Maximum gap near the Fermi level and outward shift of the neighbours computed for point defects in crystals that contain hafnium

Calculations with r2SCAN in the unnamed plane-wave code were carried out for 11 point defects in crystals that contain hafnium, and the resulting maximum gap near the Fermi level and outward shift of the neighbours are tabulated below.

| crystal | crystal structure | defect | max. gap near the Fermi level (eV) | mean outward shift of neighbours (Å) |
|---|---|---|---|---|
| CaHf2PbO6 | Imm2 | Ca-on-Pb antisite, cell of 40 atoms | 4.0 | −0.12 |
| ZrHfTi2O8 | Cm | O vacancy (site 2 of 8), cell of 35 atoms | 2.7 | 0.01 |
| ZrHf3O8 | I-42m | Zr-on-Hf antisite (site 2 of 2), cell of 48 atoms | 5.0 | 0.01 |
| Zr2HfSiO8 | Cmmm | Zr-on-Hf antisite, cell of 48 atoms | 3.1 | 0.01 |
| Hf2SiSnO8 | I-4m2 | Sn vacancy, cell of 47 atoms | 2.3 | 0.05 |
| Hf3Ti3N4O6 | Amm2 | Hf-on-Ti antisite (next to 3 N and 3 O), cell of 48 atoms | 2.3 | 0.07 |
| Hf2AlPt2Sb | I-42d | Sb-on-Al antisite, cell of 24 atoms | 1.1 | 0.08 |
| Sr2HfTiO6 | I4/m | Hf-on-Ti antisite, cell of 40 atoms | 3.3 | 0.08 |
| Hf2TiVO8 | Cm | Hf vacancy (site 1 of 2), cell of 35 atoms | 1.9 | 0.16 |
| Hf3Se2S4 | – | Se vacancy, sheet, cell of 26 atoms | 1.8 | 0.31 |
| HfSi4C5 | I-4 | Si-on-C antisite (next to 1 Hf and 3 Si), cell of 40 atoms | 1.3 | 0.34 |

- Where the outward shift of the neighbours is larger, the maximum gap near the Fermi level is usually smaller.
- An exception is the Hf-on-Ti antisite in Sr2HfTiO6: its outward shift of the neighbours is larger than that of the Sn vacancy in Hf2SiSnO8 (0.08 Å against 0.05 Å), yet its maximum gap near the Fermi level is larger (3.3 eV against 2.3 eV).
- A further exception is found for the Se vacancy in Hf3Se2S4 and the Sb-on-Al antisite in Hf2AlPt2Sb: the outward shift of the neighbours of the Se vacancy in Hf3Se2S4 is larger (0.31 Å against 0.08 Å), yet its maximum gap near the Fermi level is larger than that of the Sb-on-Al antisite in Hf2AlPt2Sb (1.8 eV against 1.1 eV).
- The 8 crystals that contain oxygen have a mean maximum gap near the Fermi level of 3.1 eV, the others one of 1.4 eV.
- A maximum gap near the Fermi level of 5.0 eV is calculated for the Zr-on-Hf antisite in ZrHf3O8, the largest value in the table. The smallest, 1.1 eV, belongs to the Sb-on-Al antisite in Hf2AlPt2Sb.